# Computed density and volume per atom in crystals of space group P4/mmm

Here we consider 8 crystals of space group P4/mmm and report their density and volume per atom, which were calculated at the PBE level with VASP 6.6.1.

```
crystal,density (g/cm³),volume per atom (Å³)
Si5Cl,2.25,21.6
Hf5S3,11.38,18.0
Zr2Cl,5.77,20.9
HfMoTe5,7.41,29.2
Co3NiSi8,4.94,12.9
Ga4N,5.74,16.9
SrBeCl4,2.50,26.3
La6N,6.21,32.4
```

At one end of the range stands La6N, with a volume per atom of 32.4 Å³, and at the other Co3NiSi8, with 12.9 Å³. For these crystals, the density and the volume per atom appear to vary independently of one another. For any crystal, dividing the mean atomic mass in u by the volume per atom in Å³ gives the density, which becomes g/cm³ after multiplication by 1.6605.